## Calculated formation energy, minimum direct gap and minimum optical phonon frequency of crystals that contain silicon

Calculated with r2SCAN in the unnamed plane-wave code, the formation energy, minimum direct gap and minimum optical phonon frequency of 11 crystals that contain silicon are summarized in the following table.

```
crystal	structure	formation energy (eV/atom)	minimum direct gap (eV)	min. optical phonon at Γ (cm⁻¹)
Mg2SiGeO6	R3	-2.644	5.78	248
ZrPtSi	half-Heusler	-1.147	2.16	210
TiSi2SnO8	Cmmm	-2.621	2.31	148
HfSiC2	R3m	-0.154	1.58	141
TiSiO4	Cmmm	-3.035	1.49	122
Ba2TiSiO6	Fm-3m	-3.124	2.61	85
BeCdSi2As4	I-4	-0.212	1.54	79
BaSr2MgSi2O8	P-3m1	-3.269	5.92	72
SiGeSn	C2/m	0.079	0.54	61
SiGe	P6_3mc	0.019	1.04	54
Sr3TaIn3Si2O14	P321	-2.773	3.67	-88
```

A higher formation energy mostly goes together with a smaller minimum direct gap. Exceptions do occur. ZrPtSi has a higher formation energy than TiSiO4 (-1.147 eV/atom against -3.035 eV/atom), yet its minimum direct gap is larger (2.16 eV against 1.49 eV). Nor does the tendency hold for Mg2SiGeO6 and Ba2TiSiO6. Here the formation energy of Mg2SiGeO6, -2.644 eV/atom, is higher than the -3.124 eV/atom of Ba2TiSiO6, but the corresponding minimum direct gap values are 5.78 eV and 2.61 eV, so the minimum direct gap of Mg2SiGeO6 is larger.

Imaginary frequencies appear in the table as negative values. Their presence shows that the structure is dynamically unstable in the form considered.